Here we compare 14 crystals of space group Pmma that contain germanium. We calculate their volume per atom and density with r2SCAN, using VASP. The column of mean atomic mass needs no calculation. We read it off the formula.

| crystal | volume per atom (Å³) | mean atomic mass (u) | density (g/cm³) |
|---|---|---|---|
| Sr2SiGeO6 | 10.43 | 37 | 5.923 |
| Ni3PdSiGe | 12.23 | 64 | 8.669 |
| LaGeNO2 | 11.48 | 52 | 7.448 |
| Pt2SiGe | 15.30 | 123 | 13.319 |
| PdIr3SiGe | 14.32 | 131 | 15.149 |
| SiGe | 21.41 | 50 | 3.907 |
| SiGeO4 | 18.74 | 27 | 2.432 |
| PdPt3SiGe | 15.12 | 132 | 14.508 |
| GeSn | 28.85 | 96 | 5.506 |
| Si5Ge | 20.50 | 36 | 2.877 |
| Si3Ge | 20.71 | 39 | 3.144 |
| Ti2SiGe | 17.51 | 49 | 4.658 |
| Pd2SiGe | 15.01 | 78 | 8.672 |
| GeC | 12.25 | 42 | 5.737 |

- Of all entries, PdIr3SiGe shows the highest density (15.149 g/cm³), while SiGeO4 shows the lowest density (2.432 g/cm³).
- Crystals with a higher density mostly have a higher mean atomic mass as well.
- Sr2SiGeO6 and SiGe break the tendency. The density is higher for Sr2SiGeO6 (5.923 g/cm³, against 3.907 g/cm³), while the mean atomic mass is lower for Sr2SiGeO6 (37 u, against 50 u).
- Why is SiGe less dense than Sr2SiGeO6 although its atoms are heavier? Density equals mean atomic mass over volume per atom, and the volume per atom of SiGe is 21.41 Å³, against 10.43 Å³ for Sr2SiGeO6. That larger volume more than makes up for the heavier atoms.
- Compare also LaGeNO2 and GeSn: the density is 7.448 g/cm³ for LaGeNO2 and 5.506 g/cm³ for GeSn, so LaGeNO2 has the higher density. The mean atomic mass, however, is lower for LaGeNO2 (52 u) than for GeSn (96 u).
- The volume per atom explains the result. For GeSn it is 28.85 Å³, for LaGeNO2 only 11.48 Å³. Since density is the mean atomic mass divided by this volume, GeSn ends up less dense even though its atoms weigh more.
- The 4 crystals that contain palladium have a mean density of 11.749 g/cm³, while the others average 5.495 g/cm³.